The density of states near the Fermi level and maximum atomic spin moment shown for the following 9 point defects in crystals that contain nickel were obtained by calculation, with PBEsol as the method and FLEUR as the code. Structural relaxation was done beforehand, with PBE.

```
crystal	crystal structure	defect	DOS within 0.4 eV of the Fermi level (states/eV per atom)	max. spin moment of an atom (μB)
Ni	fcc	Pd-doped, cell of 27 atoms	1.55	0.71
FeNi3	Cu3Au type	Co-doped, cell of 32 atoms	0.96	2.93
FeNi	P4mm	25% Al	0.84	2.71
Ni3Ag3Sn2	P-4m2	16.7% Fe	0.60	2.38
Al2Ni3Pt3	Pmmm	25% Fe, +2.4% biaxial strain in the (001) plane	0.76	3.13
NiPd	R-3m	25% Cd	1.36	0.83
Mn2Co3Ni3	P-4m2	16.7% Zn	1.29	2.95
NiSi	Pnma	25% Fe	0.32	0.53
Fe3CoNi2	P4/mmm	16.7% Ru, +1% biaxial strain in the (001) plane	1.21	2.65
```

Across these entries, the density of states near the Fermi level and the maximum atomic spin moment vary without an evident pattern between them. The density of states near the Fermi level is highest for Pd-doped Ni and lowest for NiSi with 25% Fe, with values of 1.55 states/eV per atom and 0.32 states/eV per atom.